The values of defect formation energy and maximum shift of a host atom in this table are calculated, not measured. They come from PET-OMat-S runs in UPET 0.3.1 for 7 point defects in crystals that contain bismuth.

| crystal | crystal structure | defect | defect formation energy (eV) | max. shift of a host atom (Å) |
|---|---|---|---|---|
| KLiBi2O6 | R3 | Bi interstitial, cell of 31 atoms | −2.84 | 1.756 |
| BaNaBi | P-62m | Na interstitial, cell of 28 atoms | 1.01 | 0.501 |
| SrBi2Te4 | – | Te vacancy (6-fold site), sheet, cell of 27 atoms | 2.44 | 0.367 |
| Lu2AgIrBi2 | R3m | Lu-on-Ag antisite, cell of 24 atoms | 2.21 | 0.260 |
| InBi2SbTe6 | – | Te vacancy (next to 1 Bi and 2 Sb), sheet, cell of 19 atoms | 1.12 | 0.194 |
| BiSb3Te6 | – | Te vacancy (site 6 of 6), sheet, cell of 19 atoms | 1.34 | 0.162 |
| NaTi2BiO6 | R3 | Bi-on-Na antisite, cell of 40 atoms | 3.26 | 0.111 |

In this table, the maximum shift of a host atom tends to be smaller where the defect formation energy is higher. The Te vacancy in SrBi2Te4 and the Te vacancy in InBi2SbTe6 do not fit the tendency. The defect formation energy is 2.44 eV for the Te vacancy in SrBi2Te4 and 1.12 eV for the Te vacancy in InBi2SbTe6. The maximum shift of a host atom is 0.367 Å for the Te vacancy in SrBi2Te4 and 0.194 Å for the Te vacancy in InBi2SbTe6, so the maximum shift of a host atom of the Te vacancy in SrBi2Te4 is larger. The highest defect formation energy here is 3.26 eV, for the Bi-on-Na antisite in NaTi2BiO6. The lowest is −2.84 eV, for the Bi interstitial in KLiBi2O6.